For 6 crystals of space group P4/mmm that contain molybdenum, the density, Fermi velocity, lattice parameter a and density of states near the Fermi level were calculated with WC using GPAW 26.7.0. The results are given in the table.

| crystal | density (g/cm³) | mean Fermi velocity (×10⁵ m/s) | a (Å) | DOS within 0.2 eV of the Fermi level (states/eV per atom) |
|---|---|---|---|---|
| Al2Mo | 4.418 | 4.211 | 4.5278 | 0.497 |
| ZrMoC2 | 7.755 | 6.272 | 3.1841 | 0.422 |
| NbMoC2 | 8.338 | 6.807 | 3.1062 | 0.458 |
| TiRu2Mo | 10.017 | 4.343 | 2.9626 | 0.759 |
| Co2RuMo | 10.753 | 3.206 | 3.6409 | 0.861 |
| TaMoC2 | 11.760 | 6.934 | 3.1071 | 0.455 |

- For most pairs of crystals in the table, the one with the higher Fermi velocity has the lower density of states near the Fermi level.
- Compared with ZrMoC2, NbMoC2 has a higher Fermi velocity (6.807 ×10⁵ m/s against 6.272 ×10⁵ m/s) and nevertheless a higher density of states near the Fermi level (0.458 states/eV per atom against 0.422 states/eV per atom).
- Averaged over the 3 crystals that contain carbon, the density of states near the Fermi level is 0.445 states/eV per atom, while the other crystals give a mean of 0.706 states/eV per atom.
- Co2RuMo has the highest density of states near the Fermi level of all entries, 0.861 states/eV per atom, while ZrMoC2 has the lowest density of states near the Fermi level, 0.422 states/eV per atom.